### Crystals of three elements, calculated band gaps

For 9 crystals of three elements, the table gives the band gaps, as calculated with PBE0 in VASP. Before these calculations, the structures had been relaxed with r2SCAN+D3(BJ). The mean atomic mass is not a calculated result. It follows from the formula.

| crystal | structure | mean atomic mass (u) | band gap (eV) |
|---|---|---|---|
| AlB5N6 | P-62m | 13.8 | 5.92 |
| ScInTe3 | P3m1 | 108.5 | 1.51 |
| ScHO2 | P2_1/m | 19.5 | 6.53 |
| MgTiO3 | P4mm | 24.0 | 5.43 |
| InB5N6 | P-62m | 21.1 | 5.25 |
| CuSe2O5 | C2/c | 37.7 | 3.78 |
| ScHO2 | P6_3/mmc | 19.5 | 6.22 |
| ScHO2 | Cmc2_1 | 19.5 | 7.05 |
| ZrHfCl8 | P2 | 55.3 | 5.64 |

The band gap tends to be smaller where the mean atomic mass is higher. An exception: the mean atomic mass of ScHO2 (P2_1/m) is higher than that of AlB5N6 (19.5 u against 13.8 u), but its band gap is larger (6.53 eV against 5.92 eV). Average band gap of the 3 crystals that contain hydrogen: 6.60 eV. Of the others: 4.59 eV. The largest band gap belongs to ScHO2 (Cmc2_1), at 7.05 eV. The smallest belongs to ScInTe3, at 1.51 eV.